The table below lists the maximum atomic spin moment, density of states near the Fermi level, surface energy and work function of 8 films with (10-10) faces, as calculated with PBE in Quantum ESPRESSO.

| crystal | crystal structure | film | max. spin moment of an atom (μB) | DOS within 0.2 eV of the Fermi level (states/eV per atom) | surface energy (J/m²) | work function (eV) |
|---|---|---|---|---|---|---|
| FePd(10-10) | R-3m | 3.9 Å | 3.2 | 0.877 | 1.623 | 4.5 |
| NiPd(10-10) | R-3m | 3.9 Å | 1.0 | 1.787 | 1.689 | 4.9 |
| Co(10-10) | hcp | 10.8 Å | 1.8 | 0.945 | 2.276 | 4.7 |
| NiCu(10-10) | R-3m | 5.1 Å | 0.7 | 1.147 | 1.944 | 4.7 |
| CoCu(10-10) | NiAs type | 8.6 Å | 1.8 | 0.996 | 1.751 | 4.8 |
| MnTe(10-10) | NiAs type | 7.3 Å | 3.8 | 0.623 | 0.394 | 4.6 |
| Ni(10-10) | hcp | 17.2 Å | 0.8 | 1.991 | 1.965 | 4.9 |
| FeGe(10-10) | P6/mmm | 5.7 Å | 2.2 | 0.655 | 1.449 | 4.4 |

The 3 crystals that contain nickel have a mean work function of 4.8 eV, whereas the mean for the others is 4.6 eV. A tendency can be seen in the table: where the density of states near the Fermi level is higher, the work function is usually larger too. Exceptions do occur. For FePd(10-10), a density of states near the Fermi level of 0.877 states/eV per atom is found together with a work function of 4.5 eV, and for MnTe(10-10), a density of states near the Fermi level of 0.623 states/eV per atom together with a work function of 4.6 eV. Thus FePd(10-10) has the higher density of states near the Fermi level, but its work function is smaller.